### Calculated mean nearest-neighbour distance and Poisson's ratio for crystals of three elements

We used VASP with PBEsol to calculate the mean nearest-neighbour distance and Poisson's ratio of 16 crystals of three elements. The table shows what came out.

```
crystal  structure  mean nearest-neighbour distance (Å)  Poisson's ratio
LiAgCl2        R3m                               2.3976           0.4242
Cd4Se3S         Cm                               2.5838           0.3716
Ni6Cu2C      Fm-3m                               1.9975           0.3471
Mg2CdAg    Heusler                               2.9076           0.3340
MgCoF4        Cmmm                               1.9920           0.3268
Sc3GaN4         Cm                               2.0411           0.3221
TiRu2Mo     P4/mmm                               2.6179           0.3180
KCuO        I4/mmm                               2.1084           0.3136
Ac2ZnGe    Heusler                               3.3198           0.3122
ScAlCu2    Heusler                               2.6559           0.3045
NaReO4      I4_1/a                               1.8752           0.2959
ScPdSi       P-62m                               2.5893           0.2861
SnSiO4     P-42_1m                               1.8351           0.2628
ScInN2    I4_1/amd                               2.2313           0.2538
FeNiSi2     Pmn2_1                               2.2627           0.2527
Lu2YB6        R-3m                               2.1156           0.1369
```

Comparing the mean nearest-neighbour distance with the Poisson's ratio does not show a clear pattern for these crystals. KCuO (2.1084 Å) and Lu2YB6 (2.1156 Å) hardly differ in mean nearest-neighbour distance. Their Poisson's ratios, however, are 0.3136 and 0.1369.